## Calculated mean nearest-neighbour distance and surface energy of films with (110) faces

What follows is a table of 11 films with (110) faces together with their mean nearest-neighbour distance and surface energy. The values are not measured but calculated, using EAM as implemented in LAMMPS.

| crystal | crystal structure | film | mean nearest-neighbour distance (Å) | surface energy (J/m²) |
|---|---|---|---|---|
| WMo3(110) | Cmme | 6.5 Å | 2.67 | 2.65 |
| TaMo(110) | CsCl type | 9.0 Å | 2.75 | 2.16 |
| V(110) | bcc | 12.7 Å | 2.59 | 2.12 |
| PdPt2(110) | I4/mmm | 9.8 Å | 2.69 | 2.09 |
| TiFe2Mo(110) | P4/mmm | 4.2 Å | 2.56 | 1.98 |
| PdPt3Mo2(110) | Pmm2 | 6.7 Å | 2.69 | 1.93 |
| AlNi(110) | CsCl type | 4.0 Å | 2.48 | 1.88 |
| FeCo2Pd(110) | P4mm | 3.7 Å | 2.45 | 1.88 |
| TiCu(110) | P4/nmm | 8.8 Å | 2.60 | 1.51 |
| AgAu5(110) | C2/m | 5.4 Å | 2.69 | 1.16 |
| Ag(110) | fcc | 11.7 Å | 2.85 | 0.76 |

The surface energy and the mean nearest-neighbour distance of these crystals do not appear to be related in any clear way.